### Volume per atom, band gap, net spin moment per atom and formation energy across a set of crystals that contain magnesium

We calculated the volume per atom, band gap, net spin moment per atom and formation energy of 6 crystals that contain magnesium with PBE, using VASP. The results are shown in the table below.

| crystal | volume per atom (Å³) | band gap (eV) | net moment per atom (μB) | formation energy (eV/atom) |
|---|---|---|---|---|
| Mg2Zn2CoO5 (Imm2) | 9.84 | 0.00 | 0.3 | -1.7158 |
| Mg3ZnCoO5 (Imm2) | 9.69 | 0.00 | 0.3 | -2.0105 |
| MgCo2O3 (P3m1) | 11.95 | 0.00 | 1.0 | -1.3196 |
| MgCo3C (Pm-3m) | 10.73 | 0.00 | 0.2 | -0.1005 |
| MgMn6AlGa2As3 (P-6m2) | 14.46 | 0.00 | 1.0 | -0.1915 |
| MgCo4Ge (P-6m2) | 12.14 | 0.00 | 0.7 | 0.1245 |

The formation energy and the volume per atom tend to go together here. In most cases, a crystal whose formation energy is higher also has a volume per atom that is larger, although there can be exceptions. MgCo3C does not follow this pattern. Its formation energy of -0.1005 eV/atom is higher than the -1.3196 eV/atom of MgCo2O3, yet its volume per atom, 10.73 Å³, is smaller than that of MgCo2O3 (11.95 Å³). The crystal with the largest volume per atom is MgMn6AlGa2As3 (14.46 Å³), and the one with the smallest volume per atom is Mg3ZnCoO5 (9.69 Å³).

As a rule, band gaps from PBE come out smaller than the measured values. PBE usually gives volumes slightly larger than measured ones, and so densities that are slightly too low.